We look at 15 crystals that contain arsenic in this table. The band gap, density and mean nearest-neighbour distance were calculated with PBE, using ABINIT 10.8.3.

```
crystal,structure,band gap (eV),density (g/cm³),mean nearest-neighbour distance (Å)
Ca2Li2AsP,Pmm2,0.26,2.655,2.657
Al4AsP3,Cm,1.50,2.663,2.393
Ca3SbAs,Pmm2,0.76,2.883,3.000
Al2AsP,P3m1,1.72,2.997,2.412
Al3SbAs2,P3m1,0.58,3.807,2.514
AlGaAsN,P-6m2,0.00,4.484,2.227
AlGa3In2As3P3,P1,0.70,4.515,2.450
AlInAs2,R3m,0.35,4.581,2.527
Ga2InAsP2,Imm2,0.45,4.582,2.452
Ga6SbAs2P3,P3m1,0.00,4.647,2.438
In2AsP,P3m1,0.00,4.961,2.612
GaAs,zinc blende,0.15,5.062,2.489
InB3As4,P-43m,0.00,5.311,2.219
In2SbAs,P-4m2,0.00,5.353,2.750
InAs,rock salt,0.00,6.624,2.876
```

In most cases a larger band gap goes with a lower density. AlGa3In2As3P3 and Ca2Li2AsP break the pattern. AlGa3In2As3P3 has the larger band gap, at 0.70 eV against 0.26 eV. Its density, 4.515 g/cm³, is higher than the 2.655 g/cm³ of Ca2Li2AsP. The mean band gap is 0.81 eV for the 6 crystals that contain aluminium. It is 0.18 eV for all the others.